For 13 crystals that contain tellurium, the volume per atom, effective hole mass and formation energy given here were obtained from r2SCAN+D3(BJ) calculations carried out with the unnamed code. The mean atomic mass listed in the table is not a result of the calculations but follows directly from the chemical formula.

```
crystal	volume per atom (Å³)	hole mass (mₑ)	formation energy (eV/atom)	mean atomic mass (u)
Bi4Sb2Te9 (C2/m)	34.455	0.18	-0.221	148.52
Sb6Te4Se4S (Cm)	29.395	0.24	-0.223	105.93
Al4GeSb2Te (I-42m)	27.720	0.22	-0.231	68.96
Ga12Te9Se2S (P31m)	28.701	0.29	-0.466	90.63
Zn3Hg3TeSe3S2 (P31m)	25.195	0.15	-0.497	102.21
In4Te2SeS (P3m1)	31.920	0.18	-0.548	103.19
ZnCd3Te3Se (R3m)	31.264	0.25	-0.565	108.05
Ga3In3TeSe5 (Cm)	28.017	0.26	-0.617	89.67
ZnCd3Te2Se2 (Cmm2)	29.714	0.23	-0.618	101.97
Zn4Te2SeS (P3m1)	24.361	0.30	-0.672	78.47
ZnCd3TeSe3 (R3m)	28.212	0.25	-0.679	95.89
BiTeCl (P6_3mc)	33.135	0.82	-0.712	124.01
Sr5TeSe4 (I4/m)	31.659	0.45	-2.325	88.16
```

The effective hole mass and the formation energy tend to move in opposite directions: where the effective hole mass is larger, the formation energy is mostly lower. This is not without exceptions. Ga12Te9Se2S, whose effective hole mass of 0.29 mₑ is larger than that of ZnCd3Te2Se2 (0.23 mₑ), has a formation energy of -0.466 eV/atom, which is higher than the -0.618 eV/atom of ZnCd3Te2Se2. Among the entries, Bi4Sb2Te9 has the highest formation energy at -0.221 eV/atom, while Sr5TeSe4 has the lowest, at -2.325 eV/atom.